# Calculated work function, surface energy and density of states near the Fermi level of films with (100) faces that contain silicon

Calculations with r2SCAN+rVV10, carried out in the unnamed plane-wave code, gave the work function, surface energy and density of states near the Fermi level of 7 films with (100) faces that contain silicon shown in the table.

```json
[
  {"crystal": "ZrNi2Si2(100)", "crystal structure": "I4/mmm", "film": "11.2 Å", "work function (eV)": 4.7, "surface energy (J/m²)": 2.68, "DOS within 0.2 eV of the Fermi level (states/eV per atom)": 0.70},
  {"crystal": "Hf2TaSi2(100)", "crystal structure": "P4/mbm", "film": "13.6 Å", "work function (eV)": 4.1, "surface energy (J/m²)": 3.07, "DOS within 0.2 eV of the Fermi level (states/eV per atom)": 0.63},
  {"crystal": "TiSi(100)", "crystal structure": "Pnma", "film": "13.1 Å", "work function (eV)": 3.0, "surface energy (J/m²)": 2.71, "DOS within 0.2 eV of the Fermi level (states/eV per atom)": 0.47},
  {"crystal": "NiPdSi2(100)", "crystal structure": "Pmn2_1", "film": "8.5 Å", "work function (eV)": 4.9, "surface energy (J/m²)": 1.92, "DOS within 0.2 eV of the Fermi level (states/eV per atom)": 0.38},
  {"crystal": "CoAuSi2(100)", "crystal structure": "Pmn2_1", "film": "3.5 Å", "work function (eV)": 4.9, "surface energy (J/m²)": 1.45, "DOS within 0.2 eV of the Fermi level (states/eV per atom)": 0.33},
  {"crystal": "NiSi(100)", "crystal structure": "Pmmn", "film": "4.4 Å", "work function (eV)": 4.7, "surface energy (J/m²)": 1.86, "DOS within 0.2 eV of the Fermi level (states/eV per atom)": 0.32},
  {"crystal": "Si2Pb3C(100)", "crystal structure": "I-4m2", "film": "4.1 Å", "work function (eV)": 4.7, "surface energy (J/m²)": 0.70, "DOS within 0.2 eV of the Fermi level (states/eV per atom)": 0.17}
]
```

The density of states near the Fermi level was highest for ZrNi2Si2(100) (0.70 states/eV per atom) and lowest for Si2Pb3C(100) (0.17 states/eV per atom). In most cases, a higher surface energy was accompanied by a higher density of states near the Fermi level. An exception was Hf2TaSi2(100), whose surface energy of 3.07 J/m² exceeded the 2.68 J/m² of ZrNi2Si2(100), while its density of states near the Fermi level of 0.63 states/eV per atom was lower than the 0.70 states/eV per atom of ZrNi2Si2(100). Although the surface energy of ZrNi2Si2(100) (2.68 J/m²) was close to that of TiSi(100) (2.71 J/m²), the density of states near the Fermi level differed markedly, at 0.70 states/eV per atom against 0.47 states/eV per atom.